Calculated band gap and density of crystals with the rock-salt structure

The table below lists the band gap and density of 15 crystals with the rock-salt structure, all calculated with r2SCAN in VASP 6.6.1.

```
crystal,band gap (eV),density (g/cm³)
HfC,0.00,12.7
HgTe,0.00,9.6
PbSe,0.67,8.1
CuSb,0.00,7.9
GaSb,0.00,6.7
BeTe,0.00,5.9
SrTe,2.14,4.7
YB,0.00,4.3
BaS,2.51,4.2
TiSi,0.00,3.8
CaSe,2.52,3.8
NaF,7.41,2.9
LiF,10.54,2.7
CaS,2.80,2.6
KF,6.91,2.6
```

There is a rough trend that the band gap is smaller where the density is higher. PbSe and YB go the other way. Although the density of PbSe (8.1 g/cm³) is higher than that of YB (4.3 g/cm³), the band gap of PbSe (0.67 eV) is larger than that of YB (0.00 eV).